For 12 crystals that contain oxygen, the band gap, density and volume per atom given below were calculated at the AM05 level using VASP. Mean atomic mass is included as a quantity fixed by the formula, independent of the calculations. Band gaps calculated with AM05 are usually smaller than measured values. The calculations say nothing about whether each of these crystals can be produced. A number of them exist on paper only.

```
crystal             band gap (eV)  mean atomic mass (u)  density (g/cm³)  volume per atom (Å³)
La4Se3S2O2 (Amm2)            1.03                  80.8            5.423                 24.74
ZrTaPb2O6 (P4/mmm)           0.00                  78.3            9.495                 13.69
NbInPb2O6 (P4/mmm)           0.94                  71.8            8.657                 13.77
HfO2 (fluorite)              3.80                  70.2           11.056                 10.54
LaMnPO (P4/nmm)              0.00                  60.2            6.149                 16.26
KLaO2 (R-3m)                 3.85                  52.5            4.729                 18.43
ZnCdO2 (R-3m)                0.00                  52.4            7.672                 11.35
Sr2ZrSnO6 (I4/m)             4.07                  48.1            5.883                 13.58
TiIn2MoO6 (P4/mmm)           0.00                  46.9            6.446                 12.09
Zn3CdO4 (P3m1)               0.21                  46.6            5.981                 12.93
Li2ZrO3 (C2/c)               3.91                  25.5            4.201                 10.09
SiO2 (P3_221)                5.82                  20.0            2.486                 13.38
```

In general, the density is lower where the band gap is larger, although the trend is not strict. The tendency does not hold for HfO2 compared with LaMnPO. Although the band gap of HfO2 is larger, 3.80 eV as opposed to 0.00 eV, its density of 11.056 g/cm³ is higher than the 6.149 g/cm³ of LaMnPO. HfO2 and KLaO2 have nearly the same band gap (3.80 eV and 3.85 eV) but clearly different values of density (11.056 g/cm³ and 4.729 g/cm³).